### Calculated change in volume per atom, maximum gap near the Fermi level, substitution energy and distance to the site's neighbours for aluminium-doped crystals that contain oxygen

What follows are calculated change in volume per atom, maximum gap near the Fermi level, substitution energy and distance to the site's neighbours for 10 aluminium-doped crystals that contain oxygen. I did the calculations in VASP at the PBE level.

| crystal | crystal structure | defect | change in volume (%) | max. gap near the Fermi level (eV) | substitution energy (eV) | mean distance to neighbours (Å) |
|---|---|---|---|---|---|---|
| MgZnO2 | P3m1 | Al-doped, cell of 32 atoms | -0.07 | 1.4 | -2.4 | 1.82 |
| SiGeO4 | P-42_1m | Al-doped, cell of 24 atoms | 1.91 | 2.7 | 0.7 | 1.89 |
| Ga2CdO4 | spinel | Al-doped, cell of 28 atoms | -1.18 | 1.7 | -2.8 | 1.96 |
| Zn2SiSnO6 | R3 | Al-doped, cell of 40 atoms | 0.08 | 2.0 | -1.9 | 2.00 |
| ZnBeO2 | P3m1 | Al-doped, cell of 36 atoms | 0.07 | 2.2 | -2.1 | 1.79 |
| MgZn3CdO5 | R3m | Al-doped, cell of 40 atoms | -1.90 | 0.5 | -4.4 | 1.80 |
| MgZn3O4 | I-42m | Al-doped, cell of 32 atoms | -0.17 | 1.3 | -2.7 | 1.81 |
| Mg3ZnO4 | Cmmm | Al-doped, cell of 32 atoms | 0.98 | 2.9 | -1.0 | 2.00 |
| Mg2Zn3O5 | R3m | Al-doped, cell of 30 atoms | -0.16 | 1.0 | -2.5 | 1.82 |
| Li6ZnO4 | P4_2/nmc | Al-doped, cell of 44 atoms | 0.99 | 3.5 | -1.3 | 1.82 |

I see a general trend: a larger maximum gap near the Fermi level usually comes with a larger change in volume per atom. An exception I noticed is Al-doped Ga2CdO4: its maximum gap near the Fermi level of 1.7 eV is above the 1.0 eV of Al-doped Mg2Zn3O5, but its change in volume per atom, -1.18 %, is smaller than the -0.16 % I get for Al-doped Mg2Zn3O5. All defects here are neutral. I computed their energies with atoms exchanged with the pure elements.